Calculated maximum shift of a host atom and defect formation energy for point defects in crystals that contain aluminium

For 9 point defects in crystals that contain aluminium, the table gives the maximum shift of a host atom and defect formation energy as calculated with PET-OMat-S in UPET 0.3.1.

```
crystal     crystal structure                                                defect  max. shift of a host atom (Å)  defect formation energy (eV)
AlIn3O6                    R3                     Cu interstitial, cell of 41 atoms                            0.3                           3.4
AlGaIn2Sb4              P-4m2  Sb vacancy (next to 2 Ga and 2 In), cell of 31 atoms                            0.7                           2.2
Al2AsP                    R3m   Al vacancy (next to 3 As and 1 P), cell of 27 atoms                            0.2                           4.2
AlTlAsP                  P3m1                     Tl interstitial, cell of 37 atoms                            0.5                           2.1
BaAl9Fe2               P6/mmm                     Ba interstitial, cell of 25 atoms                            1.3                           5.0
ZrHfAl4C5                 R3m            Al vacancy (site 2 of 4), cell of 32 atoms                            0.1                           5.9
Y6AlInN8                 C2/m                     Li interstitial, cell of 33 atoms                            0.3                           2.5
AlGaInN3                 P3m1     Ga-on-Al antisite (site 1 of 2), cell of 36 atoms                            0.1                           1.7
AlInCu2Se4              P-3m1                          Al vacancy, cell of 31 atoms                            0.7                           3.5
```

Across these crystals, defect formation energy and maximum shift of a host atom do not follow each other in any clear way. The defects are neutral, and their energies are for atoms exchanged with the pure elements.